Table of distance to the site's neighbours, maximum gap near the Fermi level and substitution energy for point defects in crystals that contain potassium

The table below lists distance to the site's neighbours, maximum gap near the Fermi level and substitution energy for 10 point defects in crystals that contain potassium, all calculated with PBEsol in the unnamed plane-wave code.

| crystal | crystal structure | defect | mean distance to neighbours (Å) | max. gap near the Fermi level (eV) | substitution energy (eV) |
|---|---|---|---|---|---|
| K5CuSb2 | R-3m | Ge-doped, +1.2% biaxial strain in the (0001) plane, cell of 32 atoms | 2.30 | 0.340 | 1.837 |
| K2PtC2 | P-3m1 | P-doped, cell of 30 atoms | 1.59 | 0.614 | 0.702 |
| KY2CuS4 | Cmcm | N-doped, cell of 32 atoms | 2.45 | 0.754 | 3.599 |
| K2Ag2SiGeO6 | C2 | Hg-doped, cell of 36 atoms | 2.28 | 1.036 | 0.830 |
| KLuS2 | C2/m | P-doped, −1.5% biaxial strain in the (10-10) plane, cell of 36 atoms | 2.70 | 1.571 | 3.398 |
| KNbO3 | Amm2 | Ba-doped, cell of 30 atoms | 2.81 | 1.696 | -2.382 |
| K3NaSe2O8 | P-3m1 | Nb-doped, cell of 42 atoms | 1.84 | 3.693 | -3.407 |
| KLaHf2O6 | I-42m | Sc-doped, cell of 40 atoms | 2.06 | 3.772 | 0.974 |
| K2Na3Br5 | I4/mmm | Rb-doped, cell of 50 atoms | 3.25 | 3.975 | 0.129 |
| K2NaAlF6 | Fm-3m | Zn-doped, cell of 40 atoms | 1.93 | 6.404 | 8.007 |

In this set the substitution energy is highest for Zn-doped K2NaAlF6 (8.007 eV) and lowest for Nb-doped K3NaSe2O8 (-3.407 eV). Sorting the table by maximum gap near the Fermi level does not bring the substitution energies into any clear order. A mean substitution energy of -0.996 eV holds for the 4 crystals that contain oxygen. For the remaining crystals it is 2.945 eV. Neutral defects are assumed throughout, with energies for atoms exchanged with the pure elements.